# Crystals that contain aluminium: Fermi velocity and density of states near the Fermi level

Below are the Fermi velocity and density of states near the Fermi level for 14 crystals that contain aluminium, calculated with revPBE as implemented in FLEUR. The crystal structures were relaxed beforehand with PBEsol. The mean atomic mass is included for reference and follows from the formula, not from any calculation.

```
crystal     structure  mean Fermi velocity (×10⁵ m/s)  DOS within 0.2 eV of the Fermi level (states/eV per atom)  mean atomic mass (u)
Al3Ag      Cu3Au type                          12.928                                                      0.341                    47
AlAg             Cmmm                          10.234                                                      0.266                    67
AlCu2Pt         I-4m2                           7.921                                                      0.329                    87
TaAl2Ru        I4/mmm                           4.370                                                      0.900                    84
Al2Au    antifluorite                          10.892                                                      0.303                    84
Al2SbP         P4/mmm                           6.057                                                      0.473                    52
AlNi3      Cu3Au type                           2.315                                                      0.933                    51
AlFe2Rh        P4/mmm                           2.954                                                      0.719                    60
AlAg           P4/nmm                           8.840                                                      0.381                    67
LiAl3      Cu3Au type                          11.537                                                      0.322                    22
AlRh        CsCl type                           5.293                                                      0.258                    65
AlCo        CsCl type                           2.893                                                      0.402                    43
AlNi        CsCl type                           6.952                                                      0.416                    43
AlFe2Ir        P4/mmm                           2.460                                                      0.908                    83
```

The density of states near the Fermi level and the Fermi velocity broadly run against each other here: where the first is higher, the second is usually lower. One pair that goes against the trend is Al3Ag and AlRh. The density of states near the Fermi level is 0.341 states/eV per atom for Al3Ag and 0.258 states/eV per atom for AlRh, while the Fermi velocity is 12.928 ×10⁵ m/s and 5.293 ×10⁵ m/s, so the Fermi velocity of Al3Ag is higher despite its higher density of states near the Fermi level. Of all the entries, AlNi3 shows the highest density of states near the Fermi level (0.933 states/eV per atom) and AlRh the lowest (0.258 states/eV per atom).